This table holds calculated band gaps for 13 crystals that contain silver. The method is r2SCAN, and the program is GPAW. Before these calculations, the structures had been relaxed with LDA. Mean atomic mass comes straight from the formula, not from the calculations.

| crystal | structure | mean atomic mass (u) | band gap (eV) |
|---|---|---|---|
| Ag3Au | Cmmm | 130.15 | 0.00 |
| Ag3Hg | Cu3Au type | 131.05 | 0.00 |
| AgMo | WC type | 101.91 | 0.00 |
| NaAg2PS4 | P-42c | 49.74 | 1.82 |
| NaAg2PS4 | I-4 | 49.74 | 1.89 |
| NaAg2PS4 | I-42m | 49.74 | 2.11 |
| NaAg2PS4 | P-42_1m | 49.74 | 1.83 |
| NaAg2SbS4 | I-42m | 61.09 | 0.97 |
| MgAg2 | cubic Laves | 80.02 | 0.00 |
| MgCuAg | Imma | 65.24 | 0.00 |
| LiAgCl2 | I4_1/amd | 46.43 | 2.17 |
| Li5AgCl6 | C2/m | 29.61 | 4.44 |
| LiAgF2 | I4_1/amd | 38.20 | 0.87 |

- Mean band gap: 2.49 eV for the 3 crystals that contain lithium, 0.86 eV for all others.
- Crystals with a larger band gap mostly have a lower mean atomic mass.
- LiAgF2 and NaAg2PS4 (I-4) are one counterexample. The band gap of NaAg2PS4 (I-4) (1.89 eV) is larger than that of LiAgF2 (0.87 eV), but the mean atomic mass of NaAg2PS4 (I-4) (49.74 u) is higher than that of LiAgF2 (38.20 u).